Mean nearest-neighbour distance and density of crystals of space group C222

We begin with a table of 13 crystals of space group C222 and their mean nearest-neighbour distance and density. The values come from calculations with PET-OMat-S, carried out in UPET. Unlike the other columns, the mean atomic mass does not come from the calculations but from the formula of each crystal.

```
crystal,mean nearest-neighbour distance (Å),density (g/cm³),mean atomic mass (u)
Cr2MoSn6,2.92,7.9,101.4
Zr3HfSi4Ge4,2.70,6.8,71.3
Ta2CrSi6,2.52,7.8,64.7
MgZn4CdSe2S4,2.42,4.2,57.0
Hf2NbMoO8,2.04,6.6,56.2
Zr2HfTiS8,2.48,3.9,55.4
Nb2MoSi6,2.57,5.8,50.0
Ba2YTaF12,2.16,5.0,48.3
Ti2Si3Ge,2.55,4.8,42.1
ZrTi3Si8,2.56,4.3,38.3
HfTiV2O8,1.95,5.2,38.0
SrCa3Si8,2.57,2.8,36.0
ZrTi2VO8,1.96,4.1,30.5
```

- There is a tendency in the table for the mean atomic mass to be higher where the density is higher.
- HfTiV2O8 and Zr2HfTiS8 are one example that goes against this tendency. HfTiV2O8 has the higher density (5.2 g/cm³ against 3.9 g/cm³), but its mean atomic mass is lower: 38.0 u against 55.4 u.
- Zr2HfTiS8 has heavier atoms than HfTiV2O8, yet it is less dense. This follows from the room its atoms occupy, 23.4 Å³ per atom against 12.2 Å³, since density is the mean atomic mass divided by the volume per atom.
- Likewise, Nb2MoSi6 has a higher density than MgZn4CdSe2S4 (5.8 g/cm³ and 4.2 g/cm³), and still its mean atomic mass is lower, at 50.0 u for Nb2MoSi6 and 57.0 u for MgZn4CdSe2S4.
- Why is MgZn4CdSe2S4 the less dense crystal when its atoms are heavier? Density equals the mean atomic mass divided by the volume per atom, and in MgZn4CdSe2S4 each atom has more room: 22.8 Å³ compared with 14.4 Å³ for Nb2MoSi6. That accounts for it.
- The density is almost the same for Cr2MoSn6 and Ta2CrSi6, at 7.9 g/cm³ and 7.8 g/cm³. Their mean atomic masses, 101.4 u and 64.7 u, differ clearly.
- The density of Cr2MoSn6, 7.9 g/cm³, is the highest in the table, while that of SrCa3Si8, 2.8 g/cm³, is the lowest.